## Table of calculated minimum direct gaps for crystals of space group P-4m2 that contain tellurium

For 7 crystals of space group P-4m2 that contain tellurium, the minimum direct gaps were calculated with GLLB-SC using GPAW. The results are collected in the following table. All calculations were performed on structures that had been relaxed beforehand with PBEsol. Unlike the other columns, the mean atomic mass is derived from the formula alone and was not calculated.

```
crystal     minimum direct gap (eV)  mean atomic mass (u)
ZnCd2HgTe4                    0.889                   125
ZnCdTe2                       1.610                   108
Cd2TeSe                       1.219                   108
MgCdTe2                       2.700                    98
MgZn2Te3                      2.557                    90
Zn2TeSe                       1.793                    84
Mg2TeSe                       3.971                    64
```

As a rule, the crystals whose mean atomic mass is higher are those whose minimum direct gap is smaller. The tendency is not without exceptions. One departure from the trend concerns MgCdTe2 and Zn2TeSe. With a mean atomic mass of 98 u, MgCdTe2 lies above Zn2TeSe at 84 u, but its minimum direct gap, 2.700 eV, is larger than that of Zn2TeSe, 1.793 eV. The largest minimum direct gap in the table belongs to Mg2TeSe (3.971 eV), the smallest to ZnCd2HgTe4 (0.889 eV).